Here are 8 films that contain gadolinium with their surface energy and maximum atomic spin moment. These values come from PBE calculations run in VASP.

| crystal | crystal structure | film | surface energy (J/m²) | max. spin moment of an atom (μB) |
|---|---|---|---|---|
| GdZn(110) | CsCl type | 5.1 Å | 1.0 | 6.937 |
| GdAgS2(11-20) | R3m | 8.8 Å | 0.4 | 6.784 |
| NaGdO2(001) | I4_1/amd | 5.3 Å | 0.7 | 6.765 |
| GdCl3(0001) | P6_3/m | 4.1 Å | 0.0 | 6.773 |
| GdInN2(11-20) | R-3m | 3.5 Å | 1.2 | 6.759 |
| GdScO3(100) | Pnma | 8.7 Å | 1.1 | 6.777 |
| GdYSb2(11-20) | R-3m | 4.4 Å | 0.9 | 6.785 |
| KGdSeO(11-20) | R3m | 5.8 Å | 0.4 | 6.773 |

The surface energy ranges from 0.0 J/m² for GdCl3(0001) up to 1.2 J/m² for GdInN2(11-20). There is no clear trend linking surface energy and maximum atomic spin moment among the entries here.